This table holds calculated transverse speed of sound, Young's modulus and maximum zone-centre phonon frequency without LO shift for 11 crystals of space group Cmmm. The method was HSE06, and the program was the unnamed code.

```
crystal   transverse speed of sound (km/s)  Young's modulus (GPa)  max. phonon at Γ, no LO shift (cm⁻¹)
La4TeSO4                               2.2                  75.69                                   546
Al4Ni3Pt                               2.5                 138.12                                   377
LaWO4                                  2.7                 152.01                                   812
Al4Ni3Ag                               3.2                 173.71                                   363
InWO4                                  3.3                 240.22                                   841
InMoO4                                 3.8                 240.66                                   821
ScWO4                                  3.8                 261.22                                   867
HfTi2N                                 3.7                 272.48                                   655
Al3Rh5                                 3.4                 272.59                                   375
AlMoO4                                 5.4                 382.95                                   886
Zr3VC4                                 5.4                 457.99                                   758
```

Transverse speed of sound and Young's modulus tend to rise together in this table. An exception is InMoO4. Its transverse speed of sound, 3.8 km/s, is higher than that of Al3Rh5, 3.4 km/s, but its Young's modulus, 240.66 GPa, is lower than the 272.59 GPa of Al3Rh5. Of all entries, Zr3VC4 has the highest Young's modulus (457.99 GPa) and La4TeSO4 the lowest (75.69 GPa).